Calculated values of the substitution energy and density of states near the Fermi level are reported for 12 silver-doped crystals. All calculations were performed with the unnamed code at the PBEsol level.

| crystal | crystal structure | defect | substitution energy (eV) | DOS within 0.4 eV of the Fermi level (states/eV per atom) |
|---|---|---|---|---|
| InNi | P6/mmm | Ag-doped, cell of 36 atoms | 1.63 | 0.58 |
| CuPd | CsCl type | Ag-doped, cell of 32 atoms | 0.09 | 0.86 |
| In3Au4Sn3 | P3m1 | Ag-doped, cell of 30 atoms | 0.55 | 0.36 |
| NiSi2 | fluorite | Ag-doped, cell of 24 atoms | 0.81 | 0.25 |
| CdCu2SnTe2Se2 | Fmm2 | Ag-doped, cell of 32 atoms | 0.12 | 0.16 |
| TiReSi | P-62m | Ag-doped, cell of 27 atoms | 1.77 | 0.35 |
| Ir3Mo | P6_3/mmc | Ag-doped, cell of 24 atoms | 2.09 | 0.66 |
| GaNiPdAs | Pmn2_1 | Ag-doped, cell of 32 atoms | 1.43 | 0.35 |
| PtMo3 | Pm-3n | Ag-doped, cell of 32 atoms | 1.88 | 0.95 |
| TiAu | P4/nmm | Ag-doped, cell of 32 atoms | 0.75 | 0.59 |
| SrNi2Ge | P6_3/mmc | Ag-doped, cell of 32 atoms | 0.70 | 0.60 |
| FePt3 | P4/mmm | Ag-doped, cell of 32 atoms | 0.80 | 0.92 |

No clear relation between substitution energy and density of states near the Fermi level is apparent in this set. A close match in substitution energy between Ag-doped NiSi2 (0.81 eV) and Ag-doped FePt3 (0.80 eV) is not reflected in the density of states near the Fermi level, which amounts to 0.25 states/eV per atom and 0.92 states/eV per atom, respectively. The upper end of the density of states near the Fermi level range is occupied by Ag-doped PtMo3 (0.95 states/eV per atom) and the lower end by Ag-doped CdCu2SnTe2Se2 (0.16 states/eV per atom).

All defects are neutral. Their energies are given with respect to exchange of atoms with the pure elements.